### Point defects in crystals that contain sulfur compared by distance to the site's neighbours and substitution energy

Below are 14 point defects in crystals that contain sulfur with their distance to the site's neighbours and substitution energy, all calculated with PET-OMAD-S using UPET 0.3.1.

```
crystal      crystal structure                                                                defect  mean distance to neighbours (Å)  substitution energy (eV)
NbSnS2                P6_3/mmc                                            Ga-doped, cell of 32 atoms                           2.7172                       0.3
Ge2SeS3                      –                                     As-doped, sheet, cell of 36 atoms                           2.5142                       1.3
PbS2                    I4/mcm                                            Br-doped, cell of 24 atoms                           2.8873                       0.2
TaS2                         –                                     Nb-doped, sheet, cell of 36 atoms                           2.5231                      -0.1
TaSeS                        –                                     Cl-doped, sheet, cell of 36 atoms                           2.6527                      -0.4
CdCu2SnS4                I-42m                                             N-doped, cell of 32 atoms                           2.0266                       2.1
CdZnS2                    P3m1                                            Te-doped, cell of 36 atoms                           2.6426                       0.8
CdSnS3                     R32                                            Zn-doped, cell of 40 atoms                           2.5817                      -0.1
SnPbTeS                    R3m                                            Bi-doped, cell of 28 atoms                           2.9911                       0.4
Zn5CdS6                   P3m1                                            Br-doped, cell of 36 atoms                           2.7195                       0.9
Y4As2S3                  P-6m2                                            Hf-doped, cell of 27 atoms                           2.4695                       1.3
Cu2HgGeS4               Pmn2_1                                            In-doped, cell of 32 atoms                           2.4547                      -0.1
Zn2Cd4Se3S3               P3m1                                             I-doped, cell of 36 atoms                           2.9613                       0.8
Pb2SeS                  P4/mmm  As-doped, +0.75% biaxial strain in the (001) plane, cell of 32 atoms                           2.9467                       1.3
```

The distance to the site's neighbours gives no clear guide to the substitution energy here. With almost equal distance to the site's neighbours, 2.4695 Å for Hf-doped Y4As2S3 and 2.4547 Å for In-doped Cu2HgGeS4, the two still differ clearly in substitution energy, 1.3 eV against -0.1 eV. Neutral defects only, with energies for exchange of atoms with the pure elements.